Below you find the density and mean nearest-neighbour distance for 10 crystals that contain cobalt. The numbers are calculated values. We used PBEsol in VASP. Unlike the other columns, the mean atomic mass depends only on the formula.

```json
[
  {"crystal": "CoCu2GeSe4", "structure": "I-42m", "density (g/cm³)": 5.78, "mean nearest-neighbour distance (Å)": 2.3456, "mean atomic mass (u)": 71.8},
  {"crystal": "CoNiSi2", "structure": "P2_1/m", "density (g/cm³)": 6.21, "mean nearest-neighbour distance (Å)": 2.2540, "mean atomic mass (u)": 43.4},
  {"crystal": "Al3Co2Ru", "structure": "P-3m1", "density (g/cm³)": 6.95, "mean nearest-neighbour distance (Å)": 2.4588, "mean atomic mass (u)": 50.0},
  {"crystal": "Al2Co6C", "structure": "P4/mmm", "density (g/cm³)": 7.48, "mean nearest-neighbour distance (Å)": 2.1153, "mean atomic mass (u)": 46.6},
  {"crystal": "Mn2Co2N", "structure": "Cmmm", "density (g/cm³)": 8.09, "mean nearest-neighbour distance (Å)": 1.8808, "mean atomic mass (u)": 48.3},
  {"crystal": "Ga3Co2", "structure": "P-4c2", "density (g/cm³)": 8.21, "mean nearest-neighbour distance (Å)": 2.2973, "mean atomic mass (u)": 65.4},
  {"crystal": "NbCoPtSi2", "structure": "I-4m2", "density (g/cm³)": 9.68, "mean nearest-neighbour distance (Å)": 2.4059, "mean atomic mass (u)": 80.6},
  {"crystal": "HfGaCo", "structure": "P-62m", "density (g/cm³)": 11.60, "mean nearest-neighbour distance (Å)": 2.5298, "mean atomic mass (u)": 102.4},
  {"crystal": "CoPt3Si3Ge", "structure": "Pm", "density (g/cm³)": 11.61, "mean nearest-neighbour distance (Å)": 2.3618, "mean atomic mass (u)": 100.1},
  {"crystal": "CoNiPtRu", "structure": "P4mm", "density (g/cm³)": 13.99, "mean nearest-neighbour distance (Å)": 2.5450, "mean atomic mass (u)": 103.4}
]
```

The highest density belongs to CoNiPtRu (13.99 g/cm³). The lowest density belongs to CoCu2GeSe4 (5.78 g/cm³). Compare the mean atomic mass with the density. On the whole, a higher mean atomic mass comes with a higher density.

Take CoCu2GeSe4 and Al2Co6C. The mean atomic mass of CoCu2GeSe4 is higher, 71.8 u against 46.6 u. But its density is lower, 5.78 g/cm³ against 7.48 g/cm³. The less dense crystal here is CoCu2GeSe4, even though its atoms weigh more. They simply take up more room, with 20.620 Å³ per atom instead of the 10.343 Å³ found in Al2Co6C. Density is mass over volume, and the volume wins in this case. Among the crystals that contain platinum, 3 in all, the mean density is 11.76 g/cm³. Among the others it is 7.76 g/cm³.